## Crystals that contain gold: elastic constant C12, formation energy and elastic constant C33

We report elastic constant C12, formation energy and elastic constant C33 of 11 crystals that contain gold, all computed with MACE-MPA-0 using MACE.

\begin{tabular}{lrrrr}
\hline
crystal & structure & C12 (GPa) & formation energy (eV/atom) & C33 (GPa) \\
\hline
Cs2AuPI6 & P4/mmm & 16.0 & -0.7845 & 15.56 \\
Li4CdAu2Sn & R3m & 37.0 & -0.4773 & 102.47 \\
NaAu3O2 & P-3m1 & 19.2 & -0.3149 & 17.56 \\
MgZnNiAu & P4/mmm & 33.0 & -0.2803 & 113.72 \\
GaAuTeSe & P4/mmm & 63.7 & -0.1800 & 108.64 \\
InCu2Au2Sb & I4mm & 60.1 & -0.0649 & 123.42 \\
FeAuPt2 & P4/mmm & 169.4 & -0.0497 & 281.56 \\
InAuO & P4/mmm & 114.6 & -0.0301 & 132.21 \\
Au6PdPt & P4/mmm & 135.7 & -0.0199 & 176.07 \\
In4Ni7Au & P-6m2 & 225.5 & 0.0179 & 237.79 \\
FeAu4 & R-3m & 119.9 & 0.1145 & 174.44 \\
\hline
\end{tabular}

Elastic constant C12 and formation energy tend to increase together across the table. One departure: FeAuPt2 exceeds FeAu4 in elastic constant C12 (169.4 GPa against 119.9 GPa), while its formation energy of -0.0497 eV/atom is lower than the 0.1145 eV/atom of FeAu4.